Calculated surface energy and mean nearest-neighbour distance of films with (111) faces that contain cobalt

In the table, 7 films with (111) faces that contain cobalt are listed together with their surface energy and mean nearest-neighbour distance, obtained from MACE-MPA-0 calculations performed in MACE 0.3.16.

```
crystal	crystal structure	film	surface energy (J/m²)	mean nearest-neighbour distance (Å)
AlCo3(111)	Cu3Au type	6.1 Å	1.905	2.4788
Co(111)	fcc	10.2 Å	2.259	2.4406
Co3Au(111)	Cu3Au type	4.2 Å	1.422	2.4567
TaCo3(111)	Cu3Au type	8.3 Å	2.533	2.5085
NbCo3(111)	Cu3Au type	6.2 Å	2.270	2.5366
CoSi2(111)	fluorite	18.4 Å	1.507	2.3104
Co3Cu(111)	Cu3Au type	4.1 Å	1.865	2.4364
```

The mean nearest-neighbour distances range from 2.3104 Å for CoSi2(111) to 2.5366 Å for NbCo3(111). A broad positive relation between surface energy and mean nearest-neighbour distance is observed: a higher surface energy mostly goes with a larger mean nearest-neighbour distance. This does not hold for Co3Cu(111) compared with Co3Au(111). With a higher surface energy, 1.865 J/m² versus 1.422 J/m², Co3Cu(111) nonetheless has a smaller mean nearest-neighbour distance, 2.4364 Å versus 2.4567 Å.